**How crystals that contain yttrium compare: Fermi velocity and formation energy**

Below are calculated Fermi velocity and formation energy for 8 crystals that contain yttrium. The calculations used r2SCAN and ran in GPAW 26.7.0. The mean atomic mass is simply worked out from the chemical formula, not from the calculations.

\begin{tabular}{lrrr}
\hline
crystal & mean Fermi velocity (×10⁵ m/s) & formation energy (eV/atom) & mean atomic mass (u) \\
\hline
YS (zinc blende) & 5.74 & -1.8751 & 60 \\
YTlAu2 (Heusler) & 8.94 & -0.6414 & 172 \\
YCdAu2 (Heusler) & 7.72 & -0.7443 & 149 \\
YCu2Pb (Heusler) & 9.08 & -0.2400 & 106 \\
YS (NiAs type) & 5.08 & -2.1905 & 60 \\
YTe (NiAs type) & 4.59 & -1.5593 & 108 \\
YSe (wurtzite) & 1.56 & -1.5048 & 84 \\
YSi2 (P6/mmm) & 7.34 & -0.5662 & 48 \\
\hline
\end{tabular}

The formation energy ranges from -2.1905 eV/atom for YS (NiAs type) up to -0.2400 eV/atom for YCu2Pb. Sort the crystals by formation energy, and the Fermi velocity mostly climbs along with it. The tendency does not hold for YSe and YS (zinc blende). With -1.5048 eV/atom against -1.8751 eV/atom, YSe has the higher formation energy, but with 1.56 ×10⁵ m/s against 5.74 ×10⁵ m/s, its Fermi velocity is lower.